## Calculated change in volume per atom and distance to the site's neighbours of point defects in crystals that contain lutetium

The table lists the change in volume per atom and distance to the site's neighbours of 7 point defects in crystals that contain lutetium, calculated with PBEsol in GPAW 26.7.0.

\begin{tabular}{lrrrr}
\hline
crystal & crystal structure & defect & change in volume (\%) & mean distance to neighbours (Å) \\
\hline
Lu2MgS4 & spinel & Au-doped, cell of 28 atoms & -0.3 & 2.470 \\
LuOs3B2 & P6/mmm & Al-doped, cell of 36 atoms & 2.3 & 2.475 \\
LaLuO3 & Pnma & 8.33\% Cl & 6.8 & 2.743 \\
LuInAu2 & Heusler & Al-doped, cell of 32 atoms & -0.7 & 2.796 \\
LuIr & CsCl type & 6.25\% Sc & -0.7 & 2.826 \\
LuGa3 & Cu3Au type & 25\% Ta & -3.6 & 2.868 \\
LuOs2 & P6\_3/mmc & 25\% Ta & -2.2 & 3.070 \\
\hline
\end{tabular}

The distance to the site's neighbours ranges from 2.470 Å for Au-doped Lu2MgS4 to 3.070 Å for LuOs2 with 25% Ta. The table shows a broad inverse relation between distance to the site's neighbours and change in volume per atom: a larger distance to the site's neighbours usually accompanies a smaller change in volume per atom. A deviation: LaLuO3 with 8.33% Cl has distance to the site's neighbours 2.743 Å and change in volume per atom 6.8 %, while Au-doped Lu2MgS4 has distance to the site's neighbours 2.470 Å and change in volume per atom -0.3 %. Although the distance to the site's neighbours of LaLuO3 with 8.33% Cl is larger, its change in volume per atom is larger.